For 8 crystals of three elements, volume per atom and formation energy were computed with SevenNet at the SevenNet-0 level and are collected below. The formula alone determines the mean atomic mass listed in the table.

```
crystal       structure  volume per atom (Å³)  mean atomic mass (u)  formation energy (eV/atom)
Rb2Ba3Sr3           R3m                 63.51                   106                        0.11
GaInSb2            Ima2                 33.28                   107                       -0.12
MgPtSb     half-Heusler                 21.39                   114                       -0.71
Mn2AlSb            P2_1                 15.00                    65                       -0.05
TiCu2Ir           F-43m                 13.56                    92                       -0.35
YScO3              Pnma                 12.58                    36                       -3.57
Zr2HfN3           P-3m1                 12.10                    67                       -1.74
Mg5Cd2O7           C2/m                 10.90                    33                       -2.18
```

Where the formation energy is higher, the volume per atom is usually larger too. For Mn2AlSb and GaInSb2, the trend is reversed: -0.05 eV/atom against -0.12 eV/atom in formation energy, but 15.00 Å³ against 33.28 Å³ in volume per atom, so the volume per atom of Mn2AlSb is smaller. The largest volume per atom in the table belongs to Rb2Ba3Sr3 (63.51 Å³), the smallest to Mg5Cd2O7 (10.90 Å³).